### Computed density of states near the Fermi level, volume per atom and density of crystals of three elements

This entry collects density of states near the Fermi level, volume per atom and density of 18 crystals of three elements, each obtained with PBEsol in SIESTA.

| crystal | structure | DOS within 0.2 eV of the Fermi level (states/eV per atom) | volume per atom (Å³) | density (g/cm³) |
|---|---|---|---|---|
| La2ScTa | Pmm2 | 1.32 | 25.5 | 8.203 |
| La3SnO | Pm-3m | 0.95 | 25.2 | 7.255 |
| CuAu3Sn4 | P-3m1 | 0.35 | 21.8 | 10.770 |
| LiY2Pt | Heusler | 0.78 | 21.0 | 7.500 |
| In2Cu2Bi | P3m1 | 0.36 | 21.0 | 8.952 |
| HfTiSe4 | R-3m | 0.51 | 20.2 | 7.423 |
| LaRu2P2 | I4/mmm | 0.48 | 17.1 | 7.823 |
| Ag3Pd3Sn2 | P-6m2 | 0.43 | 17.0 | 10.776 |
| LuGa5Co | P4/mmm | 0.27 | 16.2 | 8.523 |
| Nb6CoCu | Pm-3 | 0.93 | 16.0 | 8.798 |
| PdPtW6 | P4/mmm | 0.75 | 15.4 | 18.943 |
| Sc2CO | P-6m2 | 0.08 | 13.8 | 3.555 |
| Al3AsN2 | P3m1 | 0.19 | 13.7 | 3.709 |
| Li2GaRh | F-43m | 0.33 | 13.1 | 5.896 |
| NiPdSi2 | P2_1 | 0.31 | 12.7 | 7.247 |
| GaCu6Si | Pmm2 | 0.27 | 11.8 | 8.422 |
| Hf4WC5 | R-3m | 0.20 | 11.8 | 13.502 |
| AlCuO2 | R3m | 0.33 | 11.0 | 4.618 |

Where the volume per atom is larger, the density of states near the Fermi level is mostly higher too. The tendency does not hold for CuAu3Sn4 and Nb6CoCu. With a larger volume per atom (21.8 Å³ against 16.0 Å³), CuAu3Sn4 still has a lower density of states near the Fermi level (0.35 states/eV per atom against 0.93 states/eV per atom).

The densities of states near the Fermi level span 0.08 states/eV per atom (Sc2CO) to 1.32 states/eV per atom (La2ScTa). For the 3 crystals that contain lanthanum, the mean density of states near the Fermi level comes to 0.92 states/eV per atom, while the other crystals give 0.41 states/eV per atom.